### Computed elastic constant C12, elastic constant C33, elastic constant C11 and elastic constant C13 for crystals that contain yttrium

Here we collect elastic constant C12, elastic constant C33, elastic constant C11 and elastic constant C13 of 18 crystals that contain yttrium, each value calculated with MACE-MPA-0+D3(BJ) using MACE 0.3.16.

<table>
<tr><th>crystal</th><th>structure</th><th>C12 (GPa)</th><th>C33 (GPa)</th><th>C11 (GPa)</th><th>C13 (GPa)</th></tr>
<tr><td>YAl2CNO</td><td>R-3m</td><td>111.4</td><td>290.6</td><td>313.9</td><td>80.1</td></tr>
<tr><td>LuYO3</td><td>P3m1</td><td>154.0</td><td>196.9</td><td>276.4</td><td>110.7</td></tr>
<tr><td>YAlO3</td><td>R32</td><td>145.2</td><td>238.1</td><td>317.8</td><td>122.2</td></tr>
<tr><td>YBiS2O</td><td>P4/nmm</td><td>77.9</td><td>95.7</td><td>153.3</td><td>40.3</td></tr>
<tr><td>YScN2</td><td>P-4m2</td><td>86.8</td><td>140.8</td><td>175.7</td><td>116.0</td></tr>
<tr><td>LaYAl2O6</td><td>P-3m1</td><td>129.4</td><td>279.8</td><td>169.7</td><td>138.2</td></tr>
<tr><td>YScAl2O6</td><td>R3</td><td>142.8</td><td>252.1</td><td>333.2</td><td>109.4</td></tr>
<tr><td>Y2AlGa2N5</td><td>R-3m</td><td>140.2</td><td>441.6</td><td>324.1</td><td>102.8</td></tr>
<tr><td>YSc3InN5</td><td>R3m</td><td>108.6</td><td>330.1</td><td>379.1</td><td>95.8</td></tr>
<tr><td>YSc4N5</td><td>R-3m</td><td>83.4</td><td>424.9</td><td>395.8</td><td>83.0</td></tr>
<tr><td>LuYO3</td><td>R32</td><td>134.6</td><td>193.9</td><td>270.4</td><td>93.0</td></tr>
<tr><td>YSc3B4O12</td><td>R32</td><td>144.4</td><td>186.1</td><td>270.1</td><td>88.9</td></tr>
<tr><td>KYS2</td><td>R-3m</td><td>23.7</td><td>74.8</td><td>94.2</td><td>26.8</td></tr>
<tr><td>YScAl2N4</td><td>R-3m</td><td>150.0</td><td>501.1</td><td>413.0</td><td>97.6</td></tr>
<tr><td>YAlO3</td><td>R-3</td><td>150.8</td><td>300.7</td><td>297.1</td><td>101.2</td></tr>
<tr><td>La5YO9</td><td>P3m1</td><td>125.6</td><td>127.0</td><td>192.2</td><td>82.0</td></tr>
<tr><td>YNbSi2O8</td><td>I-4m2</td><td>66.7</td><td>442.1</td><td>348.8</td><td>129.0</td></tr>
<tr><td>YSc2In2N5</td><td>R-3m</td><td>117.8</td><td>268.0</td><td>361.9</td><td>94.7</td></tr>
</table>

The table shows the elastic constant C11 mostly following the elastic constant C33: higher elastic constant C33, higher elastic constant C11. LaYAl2O6 and LuYO3 (P3m1) do not fit the tendency. With the higher elastic constant C33 (279.8 GPa against 196.9 GPa), LaYAl2O6 still has the lower elastic constant C11 (169.7 GPa against 276.4 GPa). Mean elastic constant C33: 342.4 GPa for the 7 crystals that contain nitrogen, 217.0 GPa for all others. Among these crystals, YScAl2N4 shows the highest elastic constant C33 (501.1 GPa), while KYS2 shows the lowest (74.8 GPa).